The table lists distance to the site's neighbours, substitution energy and change in volume per atom for 9 point defects in crystals that contain selenium, calculated with PBE+D3(BJ) in VASP.

| crystal | crystal structure | defect | mean distance to neighbours (Å) | substitution energy (eV) | change in volume (%) |
|---|---|---|---|---|---|
| WSnSe2S2 | P3m1 | Mo-doped, cell of 24 atoms | 2.5237 | -0.3 | -0.1 |
| Mo2Se3S | Pmn2_1 | As-doped, cell of 24 atoms | 2.5242 | 1.4 | -1.3 |
| Hf2Te2SeS | P3m1 | Cl-doped, cell of 24 atoms | 2.7045 | -0.1 | 0.3 |
| SnSeS | P3m1 | As-doped, cell of 27 atoms | 2.7310 | 1.6 | -2.1 |
| W3MoTe2Se6 | P3m1 | Sb-doped, cell of 48 atoms | 2.7708 | 1.1 | -0.4 |
| W2TeSe3 | P3m1 | Sb-doped, cell of 24 atoms | 2.7795 | 1.1 | -0.4 |
| GaIn3TeSe3 | P3m1 | Bi-doped, cell of 32 atoms | 2.9271 | 1.9 | -0.6 |
| InSe | P-6m2 | I-doped, cell of 32 atoms | 3.0252 | 0.8 | 1.8 |
| Sb2Te2Se | C2/m | Cl-doped, cell of 30 atoms | 3.1562 | -0.4 | -0.3 |

The highest substitution energy belongs to Bi-doped GaIn3TeSe3 (1.9 eV), the lowest to Cl-doped Sb2Te2Se (-0.4 eV). Across the table, changes in volume per atom and substitution energies mostly move in opposite directions. Compare I-doped InSe with Cl-doped Sb2Te2Se: the change in volume per atom of I-doped InSe is larger at 1.8 % (against -0.3 %), but its substitution energy of 0.8 eV is higher than the -0.4 eV of Cl-doped Sb2Te2Se. The defects are neutral. Their energies refer to atoms exchanged with the pure elements.